This table contains 10 crystals that contain cadmium. Their volume per atom, density and formation energy were computed with SevenNet-l3i5 in SevenNet. The mean atomic mass is not a result of the calculations but follows from the chemical formula.

```
crystal       structure  volume per atom (Å³)  density (g/cm³)  mean atomic mass (u)  formation energy (eV/atom)
MgZnCdO3             Cm                13.726              5.0                 41.68                       −1.67
MgZn2Cd3O6         P3m1                14.644              5.6                 49.02                       −1.38
GaInCd3O6           R3m                14.938              6.2                 56.16                       −1.18
CaCd2S3            Cmmm                24.661              4.1                 60.18                       −0.83
Mg7ZnCd2Te10         Pm                34.461              4.2                 86.82                       −0.75
Zn4CdSe5          I-4m2                24.820              5.1                 76.88                       −0.69
Zn3CdTe4          P-43m                31.191              5.5                102.37                       −0.47
Zn5CdTe5O          P3m1                27.753              5.5                 91.11                       −0.45
CdHgTeSe           P3m1                33.632              6.4                129.89                       −0.34
MgZnCd4N4        P4/nmm                15.483              6.4                 59.54                        0.40
```

- Among the crystals listed, Mg7ZnCd2Te10 has the largest volume per atom, at 34.461 Å³, and MgZnCdO3 the smallest, at 13.726 Å³.
- A higher mean atomic mass is in general accompanied by a larger volume per atom.
- The tendency is not followed by Zn3CdTe4 and Mg7ZnCd2Te10. Although the mean atomic mass of Zn3CdTe4 is higher (102.37 u against 86.82 u), its volume per atom is smaller than that of Mg7ZnCd2Te10 (31.191 Å³ against 34.461 Å³).
- CaCd2S3 and MgZnCd4N4 have nearly the same mean atomic mass (60.18 u and 59.54 u), but clearly different values of volume per atom (24.661 Å³ and 15.483 Å³).
- The 4 crystals that contain tellurium have a mean volume per atom of 31.759 Å³, against 18.045 Å³ for the remaining ones.

These results do not indicate whether every crystal listed can be made, and some of the crystals exist only on paper.